Below are calculated values of density and mean nearest-neighbour distance for 9 crystals of space group P3m1. The calculations used PET-MAD-S 1.6+D3(BJ) in UPET. Mean atomic masses are taken from the formulas.

| crystal | density (g/cm³) | mean nearest-neighbour distance (Å) | mean atomic mass (u) |
|---|---|---|---|
| Al8Te2Se3S3 | 3.321 | 2.450 | 50 |
| YAlN2 | 4.256 | 1.992 | 36 |
| BaAlGeH | 4.673 | 2.142 | 59 |
| Ga8Te2Se3S3 | 4.844 | 2.442 | 72 |
| In8Te2Se3S3 | 5.277 | 2.651 | 94 |
| WMo3Se4S4 | 6.606 | 2.456 | 76 |
| Al4GaInAs6 | 4.381 | 2.462 | 62 |
| Ga4Te3Se | 5.346 | 2.522 | 93 |
| Ga4Tl4Se5S3 | 6.254 | 2.545 | 99 |

The mean nearest-neighbour distance and the mean atomic mass tend to rise together. Some crystals do not follow this. Al8Te2Se3S3 and BaAlGeH do not fit the tendency. The mean nearest-neighbour distance is 2.450 Å for Al8Te2Se3S3 and 2.142 Å for BaAlGeH. The mean atomic mass is 50 u for Al8Te2Se3S3 and 59 u for BaAlGeH, so the mean atomic mass of Al8Te2Se3S3 is lower.

Al8Te2Se3S3 and WMo3Se4S4 match closely in mean nearest-neighbour distance (2.450 Å, 2.456 Å). Their mean atomic mass values of 50 u and 76 u do not. The mean nearest-neighbour distance ranges from 1.992 Å for YAlN2 to 2.651 Å for In8Te2Se3S3. Along Al8Te2Se3S3 2.450 Å, Ga8Te2Se3S3 2.442 Å, In8Te2Se3S3 2.651 Å, only one element changes, each time to the next one down its group. The mean nearest-neighbour distance goes up at some steps and down at others.